**Crystals of space group P6_3/mmc that contain tellurium compared by density and volume per atom**

For 8 crystals of space group P6_3/mmc that contain tellurium, the table gives the density and volume per atom as calculated with PBE in VASP. Unlike the other columns, the mean atomic mass comes directly from the formula rather than from the calculations.

\begin{tabular}{lrrr}
\hline
crystal & density (g/cm³) & mean atomic mass (u) & volume per atom (Å³) \\
\hline
NbTe3 & 5.5 & 118.9 & 35.9 \\
Co2Te & 8.2 & 81.8 & 16.5 \\
InTe3 & 6.8 & 124.4 & 30.2 \\
CdTe & 5.7 & 120.0 & 35.1 \\
Pt2Te & 15.5 & 172.6 & 18.5 \\
SnAsTe3 & 6.3 & 115.3 & 30.6 \\
TiTe2 & 7.0 & 101.0 & 24.1 \\
PbTe & 6.3 & 167.4 & 43.8 \\
\hline
\end{tabular}

A larger volume per atom largely goes together with a lower density, though not for every pair of crystals. The tendency does not hold for PbTe and CdTe. With a volume per atom of 43.8 Å³, PbTe exceeds CdTe (35.1 Å³) in this respect, but its density of 6.3 g/cm³ is higher than that of CdTe, which is 5.7 g/cm³.

Although PbTe has the larger volume per atom, it is the denser of the two because its atoms are heavier on average, with a mean atomic mass of 167.4 u against 120.0 u for CdTe. Since density is the mean atomic mass divided by the volume per atom, this difference in mass accounts for the result. The volume per atom ranges from 16.5 Å³ for Co2Te to 43.8 Å³ for PbTe.